**Crystals of space group P-43m: calculated mean nearest-neighbour distance and transverse speed of sound**

For 7 crystals of space group P-43m, the mean nearest-neighbour distance and transverse speed of sound were calculated with the unnamed code at the PBEsol level. The results are given in the table.

| crystal | mean nearest-neighbour distance (Å) | transverse speed of sound (km/s) |
|---|---|---|
| TaCu3Te4 | 2.58 | 1.8 |
| La4Pt4Bi3Sb | 2.94 | 1.8 |
| Hf4PdPt3Ge4 | 2.63 | 2.3 |
| Zr4PdPt3Ge4 | 2.65 | 2.5 |
| Ti4PdPt3Ge4 | 2.55 | 2.6 |
| SiGe4Sn3 | 2.52 | 2.6 |
| Lu3YNi4Sb4 | 2.68 | 2.7 |

Along the series Ti4PdPt3Ge4 2.6 km/s, Zr4PdPt3Ge4 2.5 km/s, Hf4PdPt3Ge4 2.3 km/s, obtained by replacing one element with its heavier group homologues, a steady fall in the transverse speed of sound is observed. No systematic dependence of the mean nearest-neighbour distance on the transverse speed of sound can be discerned from these data. A mean transverse speed of sound of 2.5 km/s is obtained for the 4 crystals that contain germanium, compared with 2.1 km/s for the rest.